The table lists Debye temperature and mean nearest-neighbour distance for 12 crystals of three elements, calculated with PET-MAD-S 1.6 in UPET 0.3.1.

```
crystal   structure  elastic Debye temperature (K)  mean nearest-neighbour distance (Å)
La4Mg3Zn      Im-3m                         191.39                                 3.40
NaMgSb       P4/nmm                         281.34                                 2.98
Sr2PH        P4/mmm                         320.84                                 2.67
NaInS2        I-42d                         192.27                                 2.54
Sr4H7F        P-43m                         409.56                                 2.52
HfMoP2         Imm2                         448.65                                 2.51
HfWC2        P4/mmm                         482.37                                 2.23
Zr4Ta3N7       C2/m                         479.65                                 2.22
In2CdO4      spinel                         349.09                                 2.19
ZrSiC2       P6_3mc                         551.65                                 1.96
TiSiC2       P6_3mc                         783.03                                 1.92
AlIn2F9       P-3m1                         460.05                                 1.91
```

Of all entries, TiSiC2 reaches the highest Debye temperature (783.03 K), while La4Mg3Zn has the lowest (191.39 K). A higher Debye temperature tends to go with a smaller mean nearest-neighbour distance in this set. Compare HfMoP2 with In2CdO4: Debye temperature 448.65 K and 349.09 K, mean nearest-neighbour distance 2.51 Å and 2.19 Å. Here the higher Debye temperature comes with the larger mean nearest-neighbour distance. The same holds for HfWC2 and AlIn2F9. With 482.37 K, HfWC2 has a higher Debye temperature than AlIn2F9 at 460.05 K, but its mean nearest-neighbour distance of 2.23 Å is larger than the value of 1.91 Å found for AlIn2F9. The Debye temperature barely differs between La4Mg3Zn (191.39 K) and NaInS2 (192.27 K). The mean nearest-neighbour distance does: 3.40 Å against 2.54 Å.